Calculated elastic constant C33, minimum direct gap and shear modulus for crystals of space group P4/mmm

6 crystals of space group P4/mmm were calculated with PBE in SIESTA 5.4.2. The table gives their elastic constant C33, minimum direct gap and shear modulus.

| crystal | C33 (GPa) | minimum direct gap (eV) | shear modulus (GPa) |
|---|---|---|---|
| SrLi4S2Br2 | 44.1 | 2.697 | 14 |
| K5ICl4 | 41.6 | 3.965 | 6 |
| ScAlN2 | 371.0 | 0.719 | 170 |
| SrLi4Se2Br2 | 38.7 | 2.761 | 11 |
| Cs5ICl4 | 28.0 | 4.271 | 5 |
| Mg4SiGe | 114.7 | 0.328 | 44 |

As a rule, the entries with higher shear moduli show smaller minimum direct gaps. ScAlN2 and Mg4SiGe go against this: ScAlN2 has the higher shear modulus (170 GPa against 44 GPa), yet its minimum direct gap is larger, 0.719 eV against 0.328 eV.